## Point defects in crystals that contain aluminium: maximum atomic spin moment and maximum gap near the Fermi level

Values of maximum atomic spin moment and maximum gap near the Fermi level for 7 point defects in crystals that contain aluminium follow. They were calculated with PBE+D3(BJ) in SIESTA. Structures were relaxed beforehand with PBEsol.

```
crystal  crystal structure                                                                defect  max. spin moment of an atom (μB)  max. gap near the Fermi level (eV)
Al2TeSe                  –                                                       16.7% As, sheet                              0.41                                1.20
Al2GaN3               P3m1                            Al vacancy (site 1 of 2), cell of 23 atoms                              0.61                                1.52
AlGa2N3                 Cm                            Ga vacancy (site 1 of 4), cell of 23 atoms                              0.62                                1.52
AlGa5N6                 Cm                            Ga vacancy (site 4 of 5), cell of 35 atoms                              0.58                                1.64
AlBN2                 P3m1                             N vacancy (next to 1 B), cell of 35 atoms                              0.34                                2.64
AlB2N3               I-4m2                                            Cd-doped, cell of 30 atoms                              0.14                                2.90
AlN               wurtzite  Ge-doped, −0.5% biaxial strain in the (0001) plane, cell of 36 atoms                              0.20                                3.50
```

Where the maximum gap near the Fermi level is larger, the maximum atomic spin moment is mostly smaller. The trend does not hold for the Al vacancy in Al2GaN3 and Al2TeSe with 16.7% As. The Al vacancy in Al2GaN3 has the larger maximum gap near the Fermi level, 1.52 eV against 1.20 eV, but its maximum atomic spin moment is larger, 0.61 μB against 0.41 μB. Mean maximum gap near the Fermi level: 1.56 eV for the 3 crystals that contain gallium, 2.56 eV for the rest. At 3.50 eV, the maximum gap near the Fermi level of Ge-doped AlN is the largest maximum gap near the Fermi level in the table. At 1.20 eV, that of Al2TeSe with 16.7% As is the smallest maximum gap near the Fermi level.